Table of band gap, density, effective hole mass and volume per atom for crystals that contain oxygen

The table lists the band gap, density, effective hole mass and volume per atom of 12 crystals that contain oxygen. All values were calculated with r2SCAN+SOC in the unnamed code.

| crystal | structure | band gap (eV) | density (g/cm³) | hole mass (mₑ) | volume per atom (Å³) |
|---|---|---|---|---|---|
| LiBiO2 | R-3m | 1.2 | 7.7 | 1.182 | 13.4 |
| LiTi2BiO6 | R3 | 3.0 | 5.9 | 2.210 | 11.5 |
| PbTiO3 | P4mm | 2.1 | 7.6 | 0.542 | 13.3 |
| Zr3HfO8 | P4/mmm | 3.9 | 7.3 | 0.719 | 10.9 |
| Ti2SnPb3O9 | Cm | 2.6 | 8.3 | 0.664 | 13.1 |
| AgTcO4 | I4_1/a | 1.7 | 5.5 | 2.389 | 13.5 |
| CaTi2PbO6 | P4mm | 2.3 | 5.9 | 0.761 | 12.4 |
| RbBiO2 | R-3m | 0.8 | 7.3 | 1.750 | 18.6 |
| KBiO2 | R-3m | 0.9 | 6.7 | 2.435 | 17.5 |
| LaHO | Fddd | 2.7 | 4.9 | 1.195 | 17.5 |
| Hf3TiO8 | I-42m | 3.9 | 9.0 | 1.676 | 10.9 |
| MoSnO5 | Pmc2_1 | 1.7 | 4.4 | 4.326 | 16.0 |

5 crystals in the table contain titanium. Their mean volume per atom is 12.2 Å³, against 15.3 Å³ for the rest. As a rule of thumb, a larger volume per atom comes with a smaller band gap in this table. Some crystals do not follow it. Compare LaHO and LiBiO2. LaHO has the larger volume per atom, 17.5 Å³ against 13.4 Å³. But its band gap is larger, 2.7 eV against 1.2 eV.